Substitution energy and density of states near the Fermi level of nickel-doped crystals

For 12 nickel-doped crystals, the substitution energy and density of states near the Fermi level were calculated with PBE using the unnamed code. The results are collected in the following table.

| crystal | crystal structure | defect | substitution energy (eV) | DOS within 0.4 eV of the Fermi level (states/eV per atom) |
|---|---|---|---|---|
| CaCoAgAs2 | I-4m2 | Ni-doped, cell of 30 atoms | -0.531 | 0.7 |
| In4CuAg | I422 | Ni-doped, cell of 24 atoms | -0.305 | 0.4 |
| Zr5CuPb3 | P6_3/mcm | Ni-doped, cell of 36 atoms | -0.285 | 0.8 |
| CuAsS | Pnma | Ni-doped, cell of 24 atoms | 0.046 | 0.2 |
| CaRh2 | cubic Laves | Ni-doped, cell of 24 atoms | 0.112 | 1.0 |
| Al4CoCu2Ir | Cmm2 | Ni-doped, cell of 32 atoms | 0.239 | 0.2 |
| CoPtSi4 | R-3m | Ni-doped, cell of 24 atoms | 0.428 | 0.2 |
| ZrTi3Si4 | Cmc2_1 | Ni-doped, cell of 32 atoms | 0.685 | 0.5 |
| LiZnFe2As2 | P4mm | Ni-doped, cell of 24 atoms | 1.109 | 0.7 |
| ZrSi2 | Fddd | Ni-doped, cell of 36 atoms | 1.353 | 0.5 |
| NbVN2 | Pmm2 | Ni-doped, cell of 32 atoms | 3.614 | 0.3 |
| VMoN2 | P6_3/mmc | Ni-doped, cell of 32 atoms | 4.376 | 0.5 |

Of all crystals listed, Ni-doped VMoN2 shows the highest substitution energy (4.376 eV). At the other end of the range stands Ni-doped CaCoAgAs2, with -0.531 eV. Knowledge of the substitution energy of a crystal in this table gives little indication of its density of states near the Fermi level. All defects considered are neutral. Their energies refer to atoms exchanged with the pure elements.